To get a feel for how such data can be read, we start from a table of 10 point defects in crystals that contain oxygen. Their outward shift of the neighbours and gap between filled and empty levels were calculated with PBE in the unnamed plane-wave code.

| crystal | crystal structure | defect | mean outward shift of neighbours (Å) | gap between filled and empty levels (eV) |
|---|---|---|---|---|
| Ba3BAsO3 | P6_3/mmc | B-on-As antisite, cell of 32 atoms | -0.066 | 0.0 |
| AlGaIn2O6 | P-6m2 | O vacancy (next to 1 Al), cell of 29 atoms | 0.194 | 0.4 |
| ZrHf3O8 | I-42m | Zr-on-Hf antisite (site 2 of 2), cell of 48 atoms | 0.007 | 4.4 |
| Zr2N2O | P2_1/m | Zr vacancy (4-fold site), cell of 39 atoms | 0.100 | 0.0 |
| SrWO4 | I4_1/a | O vacancy, cell of 23 atoms | 0.066 | 1.8 |
| TiO2 | C2/m | Ti vacancy (6-fold site), cell of 35 atoms | 0.161 | 0.1 |
| Mg3Zn2O5 | R-3m | Zn-on-Mg antisite (site 1 of 2), cell of 40 atoms | 0.027 | 2.3 |
| Si3GeSn4O16 | Imm2 | Sn vacancy (site 3 of 4), cell of 23 atoms | 0.067 | 0.0 |
| Y2O3 | Ia-3 | Y vacancy (site 1 of 2), cell of 39 atoms | 0.246 | 0.0 |
| ScAlIn2O4 | P-3m1 | Al-on-Sc antisite, cell of 32 atoms | -0.123 | 0.0 |

The O vacancy in SrWO4 and the Sn vacancy in Si3GeSn4O16 are close in outward shift of the neighbours, at 0.066 Å and 0.067 Å, but they differ clearly in gap between filled and empty levels, which is 1.8 eV for the O vacancy in SrWO4 and 0.0 eV for the Sn vacancy in Si3GeSn4O16. If we compare the outward shift of the neighbours with the gap between filled and empty levels, no clear pattern appears in these data.